Calculations with MACE-MPA-0+D3(BJ) in MACE 0.3.16 were carried out for 8 films that contain silicon. The table gives the resulting mean nearest-neighbour distance and surface energy.

```
crystal         crystal structure    film  mean nearest-neighbour distance (Å)  surface energy (J/m²)
CoSi(001)                   P2_13   6.6 Å                               2.2938                    2.8
MgSiN2(110)                 I-42d   8.1 Å                               1.7912                    2.7
ZrPtSi(001)                  Pnma   3.8 Å                               2.5508                    2.7
Sc2TiSiO7(010)                 Cm   8.7 Å                               1.7831                    1.6
MgSiO3(100)                  C2/m   5.2 Å                               1.7759                    1.2
In2Si2O7(110)                C2/m  10.4 Å                               1.7314                    1.0
CdSiN2(11-20)                 R3m   6.3 Å                               1.8221                    0.9
HfSiO4(110)                 F-43m   5.8 Å                               1.6952                    0.5
```

The largest mean nearest-neighbour distance in the table belongs to ZrPtSi(001), at 2.5508 Å. The smallest belongs to HfSiO4(110), at 1.6952 Å. Crystals with a larger mean nearest-neighbour distance tend to have a higher surface energy as well. Comparing CdSiN2(11-20) with Sc2TiSiO7(010) gives a counterexample. The mean nearest-neighbour distance is larger for CdSiN2(11-20) (1.8221 Å against 1.7831 Å), while the surface energy is lower (0.9 J/m² against 1.6 J/m²).